## A table of electron affinity and band gap for films with (0001) faces

Below are 7 films with (0001) faces with their electron affinity and band gap, calculated with PBEsol using GPAW.

```
crystal       crystal structure              film  electron affinity (eV)  band gap (eV)
GeO2(0001)               P3_221            15.2 Å                   4.892            3.5
Ga2O3(0001)                R-3c             9.0 Å                   4.221            2.9
Ge(0001)               P6_3/mmc   9.9 Å, H-capped                   4.127            0.2
SiGe(0001)                 R-3m  12.8 Å, H-capped                   3.671            0.9
MgSnO3(0001)                R-3             9.4 Å                   3.098            3.1
Lu2O3(0001)               P-3m1            11.4 Å                   2.930            3.5
Y2O3(0001)                 R-3c             5.0 Å                   1.236            2.2
```

By electron affinity, GeO2(0001) comes out on top with 4.892 eV and Y2O3(0001) at the bottom with 1.236 eV. Sorting by electron affinity leaves the band gap scattered without a visible pattern.